For each of 7 crystals of space group I-42d that contain oxygen, the table lists the volume per atom, effective hole mass and band gap. These are computed values, obtained with PBEsol as implemented in VASP.

```
crystal	volume per atom (Å³)	hole mass (mₑ)	band gap (eV)
CaBeO2	10.06	1.3	4.8
CaGeH2O4	10.15	2.6	4.3
SrGeH2O4	11.24	2.7	4.2
MgZnO2	11.85	1.0	1.9
Mg2TiO4	12.61	2.5	4.3
MgCdO2	13.88	0.8	1.1
Cd2GeO4	14.38	1.6	1.0
```

If one sorts the crystals by volume per atom, the band gap mostly moves the other way: a larger volume per atom tends to come with a smaller band gap. The tendency does not hold for Mg2TiO4 and SrGeH2O4. With 12.61 Å³ against 11.24 Å³, Mg2TiO4 has the larger volume per atom, but with 4.3 eV against 4.2 eV, its band gap is larger. No crystal in the table exceeds the volume per atom of Cd2GeO4, which is 14.38 Å³, and none falls below that of CaBeO2, which is 10.06 Å³.